Listed here are 10 crystals of two elements with their volume per atom and density, calculated with SevenNet-0 in SevenNet. Mean atomic masses are taken from the formulas, not from the calculations.

```json
[
  {"crystal": "ErAs (zinc blende)", "volume per atom (Å³)": 32.672, "density (g/cm³)": 6.154, "mean atomic mass (u)": 121.09},
  {"crystal": "SbS (NiAs type)", "volume per atom (Å³)": 22.855, "density (g/cm³)": 5.588, "mean atomic mass (u)": 76.91},
  {"crystal": "Mo3Sb7 (Im-3m)", "volume per atom (Å³)": 22.451, "density (g/cm³)": 8.433, "mean atomic mass (u)": 114.02},
  {"crystal": "BSb (zinc blende)", "volume per atom (Å³)": 18.366, "density (g/cm³)": 5.993, "mean atomic mass (u)": 66.28},
  {"crystal": "Cu2Sb (P4/nmm)", "volume per atom (Å³)": 16.495, "density (g/cm³)": 8.351, "mean atomic mass (u)": 82.95},
  {"crystal": "TaPd3 (P6_3/mmc)", "volume per atom (Å³)": 15.608, "density (g/cm³)": 13.304, "mean atomic mass (u)": 125.05},
  {"crystal": "Pt4Ir (I4/m)", "volume per atom (Å³)": 15.532, "density (g/cm³)": 20.795, "mean atomic mass (u)": 194.51},
  {"crystal": "NiGe (P2_13)", "volume per atom (Å³)": 13.015, "density (g/cm³)": 8.377, "mean atomic mass (u)": 65.66},
  {"crystal": "CoRu (WC type)", "volume per atom (Å³)": 12.489, "density (g/cm³)": 10.637, "mean atomic mass (u)": 80.00},
  {"crystal": "FeNi2 (Cmcm)", "volume per atom (Å³)": 11.061, "density (g/cm³)": 8.669, "mean atomic mass (u)": 57.74}
]
```

The density is highest for Pt4Ir and lowest for SbS. The density tends to fall as the volume per atom rises. Pt4Ir and FeNi2 go against this tendency. The volume per atom of Pt4Ir is larger (15.532 Å³ against 11.061 Å³), yet its density is higher (20.795 g/cm³ against 8.669 g/cm³). Pt4Ir has a larger volume per atom than FeNi2 but is still denser. The reason is the mass of its atoms. Their mean mass is 194.51 u, compared with 57.74 u for FeNi2.